## Calculated density and maximum zone-centre phonon frequency without LO shift for crystals of space group P3m1

We calculated the density and maximum zone-centre phonon frequency without LO shift of 13 crystals of space group P3m1 with PET-OMAD-S, using UPET 0.3.1. The results are collected in the table. Unlike the other columns, the mean atomic mass followed directly from the formula. Some of these crystals exist only on paper, and calculations of this kind do not tell whether they can be made.

| crystal | density (g/cm³) | max. phonon at Γ, no LO shift (cm⁻¹) | mean atomic mass (u) |
|---|---|---|---|
| Al2B6AsP7 | 3.1 | 745 | 25.66 |
| Al2Ga3SbN6 | 5.4 | 741 | 39.08 |
| Al4Ga2As3N3 | 4.4 | 697 | 42.85 |
| Ga3InSb2N6 | 6.4 | 686 | 54.30 |
| Zn3HgSeS3 | 5.6 | 328 | 71.49 |
| HfTiWN3 | 12.2 | 581 | 75.37 |
| Cd4SeS3 | 5.1 | 289 | 78.10 |
| Cd3TeS2 | 5.3 | 290 | 88.16 |
| InBSb2 | 6.1 | 501 | 92.29 |
| Zr2Ta2CN | 10.8 | 610 | 95.06 |
| TaNbC | 11.5 | 647 | 95.29 |
| Zn3HgTe2Se2 | 6.3 | 214 | 101.23 |
| Zr3Ta2 | 10.4 | 185 | 127.11 |

On the whole, the mean atomic mass tended to be lower where the maximum zone-centre phonon frequency without LO shift was higher. TaNbC and Zn3HgSeS3 went against the tendency. The maximum zone-centre phonon frequency without LO shift was higher for TaNbC (647 cm⁻¹) than for Zn3HgSeS3 (328 cm⁻¹), while the mean atomic mass of TaNbC (95.29 u) was higher than that of Zn3HgSeS3 (71.49 u). We saw the same kind of deviation for Zr2Ta2CN and Cd4SeS3. Here Zr2Ta2CN showed the higher maximum zone-centre phonon frequency without LO shift (610 cm⁻¹, compared with 289 cm⁻¹ for Cd4SeS3), but the mean atomic mass computed for Zr2Ta2CN, 95.06 u, was higher than the 78.10 u computed for Cd4SeS3. The 3 crystals that contain aluminium had a mean maximum zone-centre phonon frequency without LO shift of 728 cm⁻¹, the others one of 433 cm⁻¹.